# Defect formation energy, maximum shift of a host atom and outward shift of the neighbours of aluminium vacancies

Listed are 12 aluminium vacancies with their defect formation energy, maximum shift of a host atom and outward shift of the neighbours, as calculated with PET-OMat-S+D3(BJ) in UPET 0.3.1.

```
crystal     crystal structure                                                                 defect  defect formation energy (eV)  max. shift of a host atom (Å)  mean outward shift of neighbours (Å)
Al2InBP4                 P3m1                             Al vacancy (site 2 of 2), cell of 31 atoms                         3.797                          0.294                                  −0.2
AlSb                   Cmc2_1  Al vacancy, −1% biaxial strain in the (10-10) plane, cell of 31 atoms                         2.342                          0.429                                  −0.4
Al3As2P                  P3m1                    Al vacancy (next to 3 As and 1 P), cell of 23 atoms                         4.116                          0.222                                  −0.1
AlP                      Pa-3                                           Al vacancy, cell of 31 atoms                         3.478                          0.520                                   0.1
AlIn3O6                    R3                                           Al vacancy, cell of 39 atoms                        12.433                          0.256                                   0.2
Al2O3                     R3m                             Al vacancy (6-fold site), cell of 34 atoms                        11.489                          0.253                                   0.2
Al2GaInN4              P222_1                             Al vacancy (site 2 of 2), cell of 31 atoms                         9.415                          0.229                                   0.2
Al2SeS                      –            Al vacancy (next to 1 Al and 3 Se), sheet, cell of 35 atoms                         1.874                          1.182                                  −0.7
LaYAl2O6                  R32                                           Al vacancy, cell of 39 atoms                        12.030                          0.549                                   0.1
Al3Ga2InN6                 Cm                             Al vacancy (site 1 of 3), cell of 35 atoms                         9.587                          0.288                                   0.2
Al5AsP4                   R3m                             Al vacancy (site 3 of 5), cell of 29 atoms                         5.115                          0.274                                  −0.2
AlIn3P4                  Pmm2                                           Al vacancy, cell of 31 atoms                         4.825                          0.415                                  −0.3
```

A larger outward shift of the neighbours generally goes with a higher defect formation energy in this set. The Al vacancy in AlP departs from this. Its outward shift of the neighbours is larger than that of the Al vacancy in Al5AsP4 (0.1 Å against −0.2 Å), yet its defect formation energy is lower (3.478 eV against 5.115 eV). Of the crystals listed, 3 contain oxygen. Their mean defect formation energy is 11.984 eV, compared with 4.950 eV for the others. The defects carry no charge, and atoms added or removed are taken from or given to the pure elements.